Band gap, mean nearest-neighbour distance and electron affinity of films with (101) faces

Below are band gap, mean nearest-neighbour distance and electron affinity of 14 films with (101) faces. None of the values is measured. They were computed in the unnamed plane-wave code with r2SCAN.

| crystal | crystal structure | film | band gap (eV) | mean nearest-neighbour distance (Å) | electron affinity (eV) |
|---|---|---|---|---|---|
| BeO(101) | P4_2/mnm | 11.6 Å | 6.271 | 1.572 | 1.229 |
| SiO2(101) | P4_12_12 | 8.2 Å | 6.183 | 1.623 | 2.799 |
| GeO2(101) | P4_12_12 | 8.2 Å | 4.044 | 1.754 | 4.851 |
| ScVO4(101) | I4_1/a | 4.4 Å | 3.624 | 1.754 | 4.026 |
| HfGeO4(101) | I4_1/a | 8.8 Å | 4.002 | 1.812 | 2.442 |
| TiO2(101) | I4_1/amd | 10.5 Å | 2.928 | 1.863 | 4.888 |
| CaMoO4(101) | I4_1/a | 14.2 Å | 3.949 | 1.870 | 2.448 |
| HfO2(101) | P4_2/nmc | 11.7 Å | 4.787 | 2.059 | 2.259 |
| Ba3Lu2O6(101) | I4/mmm | 12.6 Å | 3.069 | 2.250 | 1.084 |
| SrAlGaS4(101) | P4/nbm | 9.2 Å | 3.009 | 2.313 | 3.248 |
| LiCuS(101) | P4_2/mmc | 6.4 Å | 1.235 | 2.324 | 2.319 |
| SrAlGaSe4(101) | P4/nbm | 7.2 Å | 2.447 | 2.437 | 3.477 |
| BaAlGeF(101) | P4/nmm | 3.9 Å | 1.032 | 2.520 | 2.365 |
| Mg4SiGe(101) | P4/mmm | 3.6 Å | 1.075 | 2.700 | 2.542 |

No crystal here exceeds TiO2(101) in electron affinity, at 4.888 eV. None falls below Ba3Lu2O6(101), at 1.084 eV. No clear trend links the electron affinity to the mean nearest-neighbour distance here.